# Distance to the site's neighbours and substitution energy in point defects in crystals that contain germanium

Listed are 11 point defects in crystals that contain germanium with their distance to the site's neighbours and substitution energy, as calculated with PBEsol in GPAW.

| crystal | crystal structure | defect | mean distance to neighbours (Å) | substitution energy (eV) |
|---|---|---|---|---|
| WSiGe | I4mm | Bi-doped, cell of 27 atoms | 2.7763 | 3.058 |
| Si2Ge2SnC | P3m1 | Bi-doped, cell of 24 atoms | 2.6690 | 1.584 |
| Si6GeSn | P-42m | Bi-doped, cell of 32 atoms | 2.6416 | 0.966 |
| Ti4Pt4SiGe3 | Amm2 | Hf-doped, cell of 24 atoms | 2.6053 | -0.120 |
| SiGe3 | P3m1 | As-doped, cell of 32 atoms | 2.5149 | 0.270 |
| SiGe | Imm2 | Al-doped, cell of 30 atoms | 2.4536 | 0.647 |
| Sc2AgGeN4 | P-6m2 | In-doped, cell of 32 atoms | 2.2234 | 4.138 |
| Si7Ge | P-4m2 | Co-doped, cell of 32 atoms | 2.2098 | 1.478 |
| GeSn | zinc blende | B-doped, cell of 32 atoms | 2.1481 | 1.193 |
| Ge2PBr | – | C-doped, sheet, cell of 32 atoms | 2.0489 | 2.350 |
| Si2GeC | Pmm2 | B-doped, cell of 32 atoms | 2.0391 | -0.718 |

Across the table, distance to the site's neighbours does not follow substitution energy in any evident way. Each defect is neutral, and its energy assumes that atoms are exchanged with the pure elements.